For 9 crystals of space group P4/nmm, the volume per atom and density were calculated with PBEsol using VASP 6.6.1, and the results are collected in the table below. Unlike the other columns, the mean atomic mass requires no calculation, as it is fixed by the formula.

| crystal | mean atomic mass (u) | volume per atom (Å³) | density (g/cm³) |
|---|---|---|---|
| ZrVC2 | 41.55 | 10.886 | 6.3 |
| CuCl | 49.50 | 19.125 | 4.3 |
| VMnAs | 60.27 | 13.430 | 7.5 |
| CuAgS | 67.83 | 15.280 | 7.4 |
| CeMnAsO | 71.49 | 15.539 | 7.6 |
| ScCoTe | 77.16 | 19.670 | 6.5 |
| CeBiS2O | 85.84 | 20.952 | 6.8 |
| ZrGeTe | 97.15 | 21.072 | 7.7 |
| PrPdSb2 | 122.71 | 22.776 | 8.9 |

- Of the crystals listed, PrPdSb2 has the highest density (8.9 g/cm³) and CuCl the lowest (4.3 g/cm³).
- There is a broad tendency for a higher mean atomic mass to go with a higher density.
- Compare ScCoTe with VMnAs: the former has the higher mean atomic mass, at 77.16 u against 60.27 u, but its density of 6.5 g/cm³ is lower than the 7.5 g/cm³ of VMnAs.
- ScCoTe is the less dense of the two even though its atoms are heavier. The reason is that they take up more room, with a volume per atom of 19.670 Å³ against 13.430 Å³ for VMnAs.